The table below lists the density of states near the Fermi level and Fermi velocity of 9 crystals with the Heusler structure that contain ruthenium, calculated with MS2 in VASP. You can get the mean atomic mass from the formula alone, without any calculation of the crystal.

```json
[
  {"crystal": "LiGa2Ru", "DOS within 0.2 eV of the Fermi level (states/eV per atom)": 0.4, "mean atomic mass (u)": 61.86, "mean Fermi velocity (×10⁵ m/s)": 7.160},
  {"crystal": "LiIn2Ru", "DOS within 0.2 eV of the Fermi level (states/eV per atom)": 0.5, "mean atomic mass (u)": 84.41, "mean Fermi velocity (×10⁵ m/s)": 6.478},
  {"crystal": "LiRuPb2", "DOS within 0.2 eV of the Fermi level (states/eV per atom)": 0.5, "mean atomic mass (u)": 130.60, "mean Fermi velocity (×10⁵ m/s)": 5.197},
  {"crystal": "Ta2RuRe", "DOS within 0.2 eV of the Fermi level (states/eV per atom)": 0.6, "mean atomic mass (u)": 162.29, "mean Fermi velocity (×10⁵ m/s)": 4.711},
  {"crystal": "LiY2Ru", "DOS within 0.2 eV of the Fermi level (states/eV per atom)": 0.6, "mean atomic mass (u)": 71.46, "mean Fermi velocity (×10⁵ m/s)": 4.476},
  {"crystal": "GaNi2Ru", "DOS within 0.2 eV of the Fermi level (states/eV per atom)": 0.9, "mean atomic mass (u)": 72.04, "mean Fermi velocity (×10⁵ m/s)": 2.666},
  {"crystal": "CdNi2Ru", "DOS within 0.2 eV of the Fermi level (states/eV per atom)": 0.9, "mean atomic mass (u)": 82.72, "mean Fermi velocity (×10⁵ m/s)": 2.583},
  {"crystal": "Ni2RuGe", "DOS within 0.2 eV of the Fermi level (states/eV per atom)": 0.9, "mean atomic mass (u)": 72.77, "mean Fermi velocity (×10⁵ m/s)": 2.173},
  {"crystal": "Ni2RuPb", "DOS within 0.2 eV of the Fermi level (states/eV per atom)": 1.0, "mean atomic mass (u)": 106.41, "mean Fermi velocity (×10⁵ m/s)": 2.016}
]
```

Start with the extremes: the Fermi velocity is highest for LiGa2Ru, at 7.160 ×10⁵ m/s, and lowest for Ni2RuPb, at 2.016 ×10⁵ m/s. Where the Fermi velocity is higher, the density of states near the Fermi level is usually lower.